The formation energy, mean nearest-neighbour distance and band gap of 10 crystals that contain lanthanum follow. They were calculated with SIESTA, using vdW-DF-cx. The mass column needs no calculation. The formula fixes it. A calculated result says nothing about synthesis. Some of these crystals are known only on paper.

| crystal | formation energy (eV/atom) | mean atomic mass (u) | mean nearest-neighbour distance (Å) | band gap (eV) |
|---|---|---|---|---|
| La2ScNb (Pmm2) | 0.400 | 103.92 | 3.2345 | 0.000 |
| LaAu3 (Fm-3m) | -0.654 | 182.45 | 3.0428 | 0.000 |
| LaAlGe (I4_1md) | -0.736 | 79.51 | 2.7427 | 0.000 |
| LaCuO3 (cubic perovskite) | -2.243 | 50.09 | 2.0804 | 0.000 |
| LaAgW2O8 (C2/m) | -2.430 | 61.87 | 1.9373 | 2.741 |
| KLaMgMoO6 (F-43m) | -2.843 | 39.43 | 2.1000 | 1.887 |
| LiLa4AgO8 (Cmmm) | -2.848 | 57.03 | 2.1240 | 0.810 |
| LaAl2BiO6 (P4_2/mcm) | -3.033 | 49.78 | 2.0272 | 2.806 |
| LaYI2O2 (Imma) | -3.096 | 85.60 | 2.6429 | 3.504 |
| NaLaHf2O6 (Amm2) | -3.546 | 61.49 | 2.1673 | 3.543 |

- The formation energy is highest for La2ScNb, 0.400 eV/atom, and lowest for NaLaHf2O6, -3.546 eV/atom.
- There is a negative tendency. Where the band gap is larger, the formation energy is mostly lower.
- Compare LaAgW2O8 and LiLa4AgO8. The band gap of LaAgW2O8 is larger: 2.741 eV against 0.810 eV. But its formation energy is higher: -2.430 eV/atom against -2.848 eV/atom.
- Split the table. The 7 crystals that contain oxygen average -2.863 eV/atom in formation energy. The others average -0.330 eV/atom.